# Crystals of space group P3m1: bulk modulus and mean nearest-neighbour distance

Here we look at 10 crystals of space group P3m1. For each one, the table gives the bulk modulus and mean nearest-neighbour distance, calculated with PBEsol using GPAW 26.7.0.

| crystal | bulk modulus (GPa) | mean nearest-neighbour distance (Å) |
|---|---|---|
| Mg2HgTe2S | 41.7 | 2.63 |
| CuAgCl2 | 45.9 | 2.33 |
| Hg4TeSeS2 | 51.2 | 2.60 |
| Cd3Hg3Se5S | 53.0 | 2.62 |
| AlInSbP | 59.7 | 2.49 |
| Ga3SbAs2 | 63.0 | 2.49 |
| Zn3BeSeS3 | 77.7 | 2.28 |
| YBiO3 | 132.5 | 2.30 |
| Si3GeC4 | 214.4 | 1.90 |
| WSiC2 | 235.6 | 1.93 |

The mean nearest-neighbour distance and the bulk modulus tend to move in opposite directions: where the mean nearest-neighbour distance is larger, the bulk modulus is mostly lower. Cd3Hg3Se5S and CuAgCl2 go against this. With 2.62 Å, Cd3Hg3Se5S has the larger mean nearest-neighbour distance (for CuAgCl2 it is 2.33 Å), but the bulk modulus of Cd3Hg3Se5S, 53.0 GPa, is higher than that of CuAgCl2, 45.9 GPa. The largest mean nearest-neighbour distance belongs to Mg2HgTe2S (2.63 Å), and the smallest to Si3GeC4 (1.90 Å).